## Calculated mean nearest-neighbour distance and density of states near the Fermi level for single layers

I calculated the mean nearest-neighbour distance and density of states near the Fermi level for 10 single layers with PBEsol, using Quantum ESPRESSO 7.5, and put the results in the table below.

| crystal | mean nearest-neighbour distance (Å) | DOS within 0.2 eV of the Fermi level (states/eV per atom) |
|---|---|---|
| CuSn5O6 | 2.101 | 0.1 |
| MoGeO3 | 1.929 | 0.6 |
| WMoTe4 | 2.714 | 0.2 |
| GaAuTeSe | 2.520 | 0.6 |
| Sc4SiCl4O | 2.463 | 0.3 |
| Cu2TeSe | 2.426 | 0.5 |
| WIN | 2.305 | 0.5 |
| TiSnSe4 | 2.581 | 0.2 |
| PtReTe2Se2 | 2.533 | 0.5 |
| TaTe2 | 2.787 | 1.0 |

There's no clear trend linking the density of states near the Fermi level to the mean nearest-neighbour distance among these crystals. The highest density of states near the Fermi level here belongs to TaTe2, at 1.0 states/eV per atom. The lowest density of states near the Fermi level belongs to CuSn5O6, at 0.1 states/eV per atom.